Values of net spin moment per atom, degree of spin polarisation near the Fermi level and density of states near the Fermi level were computed with PBE in FLEUR MaX-R8.1 for 13 crystals that contain iron. They are listed below. Before the calculations, the structures were relaxed using PBEsol. The mean atomic mass depends only on the formula and is therefore not a calculated result.

```
crystal            structure  mean atomic mass (u)  net moment per atom (μB)  degree of spin polarisation (%)  DOS within 0.2 eV of the Fermi level (states/eV per atom)
FeNiB2                  Amm2                 34.04                       0.3                              9.1                                                      0.423
Fe2SnPbO6              Fm-3m                 53.36                       0.7                              2.7                                                      0.386
SrFeO3      cubic perovskite                 38.29                       0.7                             29.4                                                      0.227
MnFe2Si              Heusler                 48.68                       0.8                             98.4                                                      0.999
MnFePd6                Fm-3m                 93.66                       1.1                             19.7                                                      0.794
MnFePd6               P4/mmm                 93.66                       1.1                             18.8                                                      0.695
Fe2NiRu                 P2/m                 67.86                       1.2                              5.9                                                      1.315
Fe2Ni3Ru              P4/mmm                 64.81                       1.2                             15.2                                                      0.901
Fe2CoPt5              P4/mmm                143.25                       1.2                             20.9                                                      0.764
Mn3Fe3Pb2              P-6m2                 93.34                       1.4                             22.7                                                      0.761
Fe2Co3Pt3              P-4m2                109.22                       1.5                             46.1                                                      0.809
Mn2FePd4Pt              Pmm2                 98.31                       1.5                             29.8                                                      0.795
Fe2NiPt               I4/mmm                 91.37                       1.6                             38.1                                                      0.597
```

Crystals with a higher mean atomic mass mostly also have a larger net spin moment per atom. Fe2CoPt5 has a higher mean atomic mass than Fe2NiPt (143.25 u against 91.37 u), but its net spin moment per atom is smaller (1.2 μB against 1.6 μB).